The values below are calculated, not measured. They give the band gaps of 12 crystals of space group R3 that contain oxygen, from LDA runs in SIESTA 5.4.2. The atomic positions and cells had been relaxed with PBEsol before these runs. Unlike the other columns, the mean atomic mass follows directly from the formula.

```
crystal      mean atomic mass (u)  band gap (eV)
Li2BiSbO6                   44.06           1.59
Y3Al4GaO12                  31.82           3.55
Al3GaO6                     24.67           4.78
Ta3MoO6                     73.48           0.00
Li2NbBiO6                   41.18           1.47
Mg2TiGeO6                   26.51           3.18
Nb3MoO6                     47.07           0.00
Li4Ta3NbO12                 42.78           3.44
TiMn2SnO6                   37.24           0.55
NaLiNb2O6                   31.17           3.01
NaLiTaNbO6                  39.98           3.03
MnFeBi2O6                   62.47           0.00
```

The band gap and the mean atomic mass tend to move in opposite ways. A larger band gap usually comes with a lower mean atomic mass. TiMn2SnO6 and Li4Ta3NbO12 are a counterexample. With 3.44 eV against 0.55 eV, Li4Ta3NbO12 has the larger band gap. But its mean atomic mass is higher: 42.78 u, against 37.24 u for TiMn2SnO6.